Listed below are the formation energy and mean nearest-neighbour distance of 8 crystals with the zinc-blende structure that contain tellurium. All values were calculated at the PBE level, with VASP used throughout.

```
crystal,formation energy (eV/atom),mean nearest-neighbour distance (Å)
GeTe,0.1560,2.93
AgTe,0.0636,2.74
TiTe,-0.1518,2.76
HgTe,-0.1644,2.88
PbTe,-0.2255,3.18
CdTe,-0.4584,2.87
ZnTe,-0.4650,2.68
YTe,-0.8943,2.97
```

No systematic dependence of the mean nearest-neighbour distance on the formation energy can be discerned from these data. The largest mean nearest-neighbour distance in the table is found for PbTe (3.18 Å), and the smallest for ZnTe (2.68 Å).